The effective hole mass and band gap of 15 crystals of space group I-4m2 follow. They were calculated with GPAW, using TASK. Before these calculations, the structures were relaxed with PBEsol.

```
crystal,hole mass (mₑ),band gap (eV)
Si4GeSn,0.2,0.667
Ga3SbP2,0.2,1.326
Cd2HgTe2Se,0.2,1.055
B3SbP2,0.2,0.584
Zn2HgTe2Se,0.2,1.322
GaIn2P3,0.2,1.993
Al2GaAs3,0.3,2.365
KLiHgTe2,0.3,1.515
Ga2InN3,0.3,1.596
Mg2HgTe2Se,0.4,2.007
AlGa2N3,0.5,3.703
KLiCdTe2,0.5,2.814
KLiMgTe2,0.7,3.897
ScGa2N3,0.8,3.062
Sc2AsPO8,3.1,5.467
```

Of all entries, Sc2AsPO8 has the largest band gap: 5.467 eV. At the other end is B3SbP2, with 0.584 eV. As a rule, the effective hole mass is larger where the band gap is larger. The rule is not strict. Not every pair fits. For GaIn2P3 the band gap is 1.993 eV and the effective hole mass is 0.2 mₑ. For KLiHgTe2 they are 1.515 eV and 0.3 mₑ. The effective hole mass of GaIn2P3 is smaller, although its band gap is larger.